Listed here are 10 crystals that contain oxygen together with their mean nearest-neighbour distance and minimum direct gap. The calculations used PBE+U as implemented in Quantum ESPRESSO. Only the mean atomic mass is not calculated. It is fixed by the formula.

```
crystal    structure  mean nearest-neighbour distance (Å)  minimum direct gap (eV)  mean atomic mass (u)
BaSrTi2O6       P4mm                               2.1176                     2.54                 41.67
NaTi2BiO6       P4mm                               1.9673                     2.95                 42.37
NaTi2BiO6         R3                               1.9986                     2.86                 42.37
HfSiO4          Cmmm                               1.8635                     1.89                 45.10
HfTiO4         I-4m2                               2.0086                     2.77                 48.39
SrTi2PbO6       P4mm                               2.0882                     2.66                 48.65
BaTiPbO4        I4mm                               2.1762                     2.63                 65.20
HfTiPb2O6       Imm2                               2.0647                     2.88                 73.68
HfTiPb2O6       Pmm2                               2.0588                     2.62                 73.68
HfTiPb2O6        R3m                               2.0854                     2.90                 73.68
```

Across these crystals, knowing the mean atomic mass says little about the minimum direct gap. At the top of the range in minimum direct gap stands NaTi2BiO6 (P4mm) with 2.95 eV. At the bottom stands HfSiO4 with 1.89 eV.